# Point defects in crystals that contain tin: calculated density of states near the Fermi level and change in volume per atom

The table below lists the density of states near the Fermi level and change in volume per atom of 14 point defects in crystals that contain tin, all calculated with SCAN in VASP 6.6.1.

| crystal | crystal structure | defect | DOS within 0.4 eV of the Fermi level (states/eV per atom) | change in volume (%) |
|---|---|---|---|---|
| Sn | diamond | 12.5% Fe | 0.42 | -6.3 |
| AuSn | NiAs type | 25% Al | 0.28 | -5.6 |
| GeSn | zinc blende | 25% Al | 0.29 | -4.6 |
| Sn4As3 | R-3m | 16.7% P | 0.30 | -1.0 |
| Mg2Sn | antifluorite | Al-doped, cell of 24 atoms | 0.15 | -0.7 |
| LiPt2Sn | P6_3/mmc | Zn-doped, cell of 32 atoms | 0.41 | 0.1 |
| In2Ag9Sn | P-3m1 | 25% Hg | 0.28 | 0.1 |
| CuAuSnBi | P3m1 | Sb-doped, cell of 36 atoms | 0.35 | 0.2 |
| Si4Ge3Sn | P3m1 | 6.25% Al | 0.08 | 0.6 |
| SiGeSn2 | R3m | 6.25% Sb | 0.17 | 0.8 |
| Cu5AuSn6 | P-3m1 | 16.7% Sb | 0.34 | 0.9 |
| Ag2AuSn | P3m1 | 25% Cd | 0.31 | 3.9 |
| LiScSn | half-Heusler | Pb-doped, cell of 24 atoms | 0.33 | 4.0 |
| CuSn | NiAs type | 25% Au | 0.31 | 5.3 |

The density of states near the Fermi level is highest for Sn with 12.5% Fe, at 0.42 states/eV per atom, and lowest for Si4Ge3Sn with 6.25% Al, at 0.08 states/eV per atom. The change in volume per atom does not follow the density of states near the Fermi level in any obvious way here.